## Formation energy and mean nearest-neighbour distance for a set of crystals that contain tantalum

The table below gives formation energy and mean nearest-neighbour distance for 12 crystals that contain tantalum, calculated with r2SCAN using VASP.

\begin{tabular}{lrr}
\hline
crystal & formation energy (eV/atom) & mean nearest-neighbour distance (Å) \\
\hline
La2TaNbO8 (C2) & -3.53 & 1.9816 \\
Ba3SrTa2O9 (P6\_3/mmc) & -3.29 & 2.1649 \\
TaNb2AsO10 (Pm) & -2.43 & 1.8232 \\
LaTa2AlS8 (C2) & -1.27 & 2.3825 \\
Ta2CN (P4/mmm) & -0.86 & 2.2172 \\
TaSeN (P2\_1/c) & -0.83 & 2.2568 \\
Ta2NbC3 (Cmmm) & -0.72 & 2.2269 \\
Ta5NbC6 (P-3m1) & -0.72 & 2.2305 \\
TaNbP2 (Pmmn) & -0.63 & 2.5079 \\
TaAl7Rh3W (P312) & -0.38 & 2.6488 \\
TaVCo6 (P-6m2) & -0.01 & 2.4437 \\
HfTa5Ge3C3 (P3m1) & 0.11 & 2.2374 \\
\hline
\end{tabular}

As a rule, the formation energy is higher where the mean nearest-neighbour distance is larger. This is a tendency, not a strict law. LaTa2AlS8 and Ta2NbC3 go against this tendency. LaTa2AlS8 has the larger mean nearest-neighbour distance of the two (2.3825 Å against 2.2269 Å), yet its formation energy (-1.27 eV/atom) is lower than that of Ta2NbC3 (-0.72 eV/atom). Of the crystals listed, TaAl7Rh3W has the largest mean nearest-neighbour distance (2.6488 Å) and TaNb2AsO10 the smallest (1.8232 Å).